## Entropy at 298 K and c-axis thermal expansion coefficient at 300 K of crystals that contain molybdenum: calculated values

This table contains 18 crystals that contain molybdenum. Their entropy at 298 K and c-axis thermal expansion coefficient at 300 K were computed in UPET with PET-OMAD-S. The mean atomic mass is included for reference and follows from the formula rather than from the calculations.

\begin{tabular}{lrrr}
\hline
crystal & entropy at 298 K (J/(K·mol of atoms)) & c-axis thermal expansion coefficient at 300 K (×10⁻⁶/K) & mean atomic mass (u) \\
\hline
TaW2Mo (P4/mmm) & 32.96 & 6.0 & 161.15 \\
W2Mo (I4/mmm) & 32.04 & 5.3 & 154.54 \\
WMo (P4/nmm) & 31.19 & 5.3 & 139.90 \\
TaMo2 (I4/mmm) & 30.81 & 5.8 & 124.28 \\
WMo3 (P4/mmm) & 30.07 & 5.4 & 117.92 \\
NbMo3 (P4/mmm) & 28.95 & 5.4 & 95.19 \\
NiRu2Mo (P-6m2) & 31.32 & 8.0 & 89.20 \\
Ta2MoN3 (P-6m2) & 18.66 & 5.6 & 83.31 \\
TaMoC2 (P-3m1) & 18.48 & 1.0 & 75.23 \\
HfMoC2 (P-3m1) & 21.94 & 1.9 & 74.62 \\
MoSiGe (I4mm) & 24.56 & 9.4 & 65.55 \\
WMoSi4 (P4/mmm) & 21.24 & 6.8 & 65.36 \\
MoP (NiAs type) & 24.02 & -4.3 & 63.46 \\
MoC (WC type) & 14.10 & 5.0 & 53.98 \\
ZrMoN2 (P-6m2) & 19.09 & -7.7 & 53.80 \\
MoSi2 (I4/mmm) & 20.19 & 7.4 & 50.71 \\
TiMoN2 (P-6m2) & 14.02 & 5.9 & 42.96 \\
MoB2 (P6\_3/mmc) & 12.21 & 4.5 & 39.19 \\
\hline
\end{tabular}

- A tendency is seen for the entropy at 298 K to rise with the mean atomic mass: a higher mean atomic mass mostly goes with a higher entropy at 298 K.
- Against the trend, a higher mean atomic mass is found for Ta2MoN3 than for MoP (83.31 u and 63.46 u), whereas the entropy at 298 K of Ta2MoN3 is lower: 18.66 J/(K·mol of atoms), compared with 24.02 J/(K·mol of atoms).
- A further exception is found for TaMoC2 and WMoSi4: the mean atomic mass of TaMoC2 is higher (75.23 u against 65.36 u), yet its entropy at 298 K is lower (18.48 J/(K·mol of atoms) against 21.24 J/(K·mol of atoms)).
- Of all entries, TaW2Mo has the highest entropy at 298 K, at 32.96 J/(K·mol of atoms), while MoB2 has the lowest, at 12.21 J/(K·mol of atoms).
- For the 5 entries that contain tungsten, the mean entropy at 298 K comes to 29.50 J/(K·mol of atoms). The other entries give a mean of 21.41 J/(K·mol of atoms).